### Computed minimum direct gap and ionisation energy, single layers

This data set lists the minimum direct gap and ionisation energy of 11 single layers. All values were calculated with r2SCAN in VASP. Geometry relaxation was done separately with PBE+D3(BJ), and the resulting structures were used as they stood.

| crystal | minimum direct gap (eV) | ionisation energy (eV) |
|---|---|---|
| As | 0.60 | 4.29 |
| Sb2Se3 | 1.08 | 5.33 |
| PtTe2 | 1.37 | 4.90 |
| GeSnS4 | 1.45 | 6.79 |
| BiSbS3 | 1.51 | 6.09 |
| Bi2Te3 | 1.52 | 5.57 |
| HfSn2S6 | 1.90 | 6.93 |
| GeS2 | 2.05 | 5.88 |
| InS | 2.45 | 6.70 |
| CdI2 | 3.11 | 6.61 |
| NaBiCl4 | 3.43 | 7.88 |

Of the crystals listed, As has the smallest minimum direct gap (0.60 eV) and NaBiCl4 the largest (3.43 eV). As a rule, though not without exception, a higher ionisation energy is accompanied by a larger minimum direct gap in this set. The trend does not hold for GeSnS4 and GeS2. Although GeSnS4 has the higher ionisation energy of the two (6.79 eV versus 5.88 eV), its minimum direct gap of 1.45 eV is smaller than that of GeS2 (2.05 eV).